### Electron affinity and minimum direct gap of films with (001) faces that contain phosphorus

For 6 films with (001) faces that contain phosphorus, the electron affinity and minimum direct gap were calculated with PBE using CP2K, and the results are collected in the table below. The geometries used here are not relaxed with the same method as the properties. They come from an earlier relaxation with PBEsol.

| crystal | crystal structure | film | electron affinity (eV) | minimum direct gap (eV) |
|---|---|---|---|---|
| AgP2(001) | P2_1/c | 14.2 Å | 4.961 | 0.4 |
| Na3PS4(001) | – | 14 Å, S at the surface | 3.364 | 2.4 |
| ZnP2(001) | P4_32_12 | 18.4 Å | 3.518 | 1.7 |
| Na3PTeS3(001) | – | 14 Å, Te at the surface | 3.860 | 1.7 |
| Na3PSeS3(001) | – | 14 Å, Se at the surface | 3.601 | 2.2 |
| Na3PS3O(001) | – | 14 Å, O at the surface | 2.522 | 2.3 |

Of the crystals listed, Na3PS4(001) has the largest minimum direct gap, at 2.4 eV, and AgP2(001) the smallest minimum direct gap, at 0.4 eV. As a rule, though not without exceptions, the crystals with a larger electron affinity are those with a smaller minimum direct gap. Na3PS4(001) and Na3PS3O(001) illustrate an exception: the electron affinity of Na3PS4(001) (3.364 eV) is larger than that of Na3PS3O(001) (2.522 eV), but the minimum direct gap of Na3PS4(001) (2.4 eV) is larger than that of Na3PS3O(001) (2.3 eV).